Calculated density, formation energy and band gap of crystals that contain lanthanum

For 8 crystals that contain lanthanum, the density, formation energy and band gap were calculated with RPBE, using GPAW. The results are given in the table below. The column of mean atomic mass requires no calculation, as it is determined by the formula.

| crystal | density (g/cm³) | mean atomic mass (u) | formation energy (eV/atom) | band gap (eV) |
|---|---|---|---|---|
| LaYO3 (P3m1) | 5.844 | 55.16 | -3.26 | 4.1 |
| LaTaP2I2 (R-3m) | 6.487 | 105.93 | -0.19 | 0.0 |
| LaLuAl2O6 (Fm-3m) | 7.052 | 46.38 | -2.91 | 3.3 |
| LaTaP2Cl2 (R-3m) | 5.219 | 75.45 | -0.62 | 0.0 |
| LaAl2BiO6 (Fm-3m) | 7.307 | 49.78 | -2.40 | 2.1 |
| LaScAl2O6 (Fm-3m) | 5.159 | 33.38 | -2.80 | 1.7 |
| LaIrSi3 (I4mm) | 7.403 | 83.08 | -0.81 | 0.0 |
| LaPd3 (Cu3Au type) | 9.718 | 114.54 | -0.78 | 0.0 |

The formation energy ranges from -3.26 eV/atom for LaYO3 to -0.19 eV/atom for LaTaP2I2. As a general tendency, the band gap is smaller where the formation energy is higher. The tendency does not hold for every pair. For LaAl2BiO6, the formation energy is higher than for LaScAl2O6 (-2.40 eV/atom and -2.80 eV/atom), but the band gap is larger (2.1 eV and 1.7 eV). Among the crystals listed, 4 contain oxygen. Their mean formation energy is -2.84 eV/atom, compared with -0.60 eV/atom for the rest. It should be noted that RPBE tends to give band gaps smaller than those measured. Whether all of these crystals can actually be made is not settled by calculations of this kind, and some exist only on paper.